Crystals that contain terbium: net spin moment per atom, degree of spin polarisation near the Fermi level and Fermi velocity

For 7 crystals that contain terbium, the table gives net spin moment per atom, degree of spin polarisation near the Fermi level and Fermi velocity. The values come from PBE calculations run in PySCF. Before these calculations, all structures had been relaxed with PBEsol. Unlike the other columns, the mean atomic mass needs no calculation beyond the formula.

| crystal | net moment per atom (μB) | degree of spin polarisation (%) | mean atomic mass (u) | mean Fermi velocity (×10⁵ m/s) |
|---|---|---|---|---|
| LiTbSi (half-Heusler) | 2.41 | 34 | 64.7 | 3.499 |
| LiTbIn (half-Heusler) | 2.38 | 15 | 93.6 | 2.859 |
| TbGaCd2 (Heusler) | 1.63 | 66 | 113.4 | 2.055 |
| LiTbBi (half-Heusler) | 2.73 | 34 | 125.0 | 2.732 |
| TbGaAg2 (Heusler) | 1.52 | 17 | 111.1 | 7.072 |
| LiTbSn (half-Heusler) | 2.47 | 18 | 94.9 | 2.805 |
| TbZn2Ga (Heusler) | 1.65 | 58 | 89.9 | 2.623 |

As a rule, the entries with a higher Fermi velocity are those with a lower degree of spin polarisation near the Fermi level. Compare LiTbSi with LiTbSn. LiTbSi has the higher Fermi velocity, 3.499 ×10⁵ m/s against 2.805 ×10⁵ m/s, and still its degree of spin polarisation near the Fermi level of 34 % is higher than the 18 % of LiTbSn. For the 3 entries that contain gallium, the mean degree of spin polarisation near the Fermi level comes to 47 %, while the rest come to 25 %.